Crystals that contain hafnium: mean nearest-neighbour distance and formation energy

Calculated with PBEsol in CP2K, the mean nearest-neighbour distance and formation energy of 16 crystals that contain hafnium are collected in the table below.

```
crystal,mean nearest-neighbour distance (Å),formation energy (eV/atom)
HfNbNi2 (P4/mmm),2.67,-0.29
HfGeSe4 (I4_1/a),2.53,-0.62
HfCo2MoSi2 (Pmn2_1),2.38,-0.71
HfSi (Pnma),2.58,-0.92
Ca4ZrHf3Te12 (P-1),2.91,-1.17
HfTi3S8 (C2/m),2.39,-1.36
HfTiN2 (C2/m),2.13,-2.02
HfGeO4 (P2_1/m),1.88,-2.57
HfSnO4 (P-42_1m),2.07,-2.58
Hf2WMoO10 (Pm),1.88,-2.64
HfTi2WO8 (C2/m),1.97,-2.94
HfSiO4 (F-43m),1.68,-3.09
Mg2HfTiO6 (R3),1.97,-3.15
SrHfO3 (cubic perovskite),2.21,-3.52
ZrHf3O8 (Amm2),2.05,-3.66
HfO2 (Pca2_1),2.05,-3.72
```

The table shows a tendency for a higher formation energy to go along with a larger mean nearest-neighbour distance. Compared with SrHfO3, HfGeO4 has the higher formation energy (−2.57 eV/atom against −3.52 eV/atom), yet its mean nearest-neighbour distance, at 1.88 Å against 2.21 Å, is smaller. Mean nearest-neighbour distance ranges from 1.68 Å for HfSiO4 to 2.91 Å for Ca4ZrHf3Te12.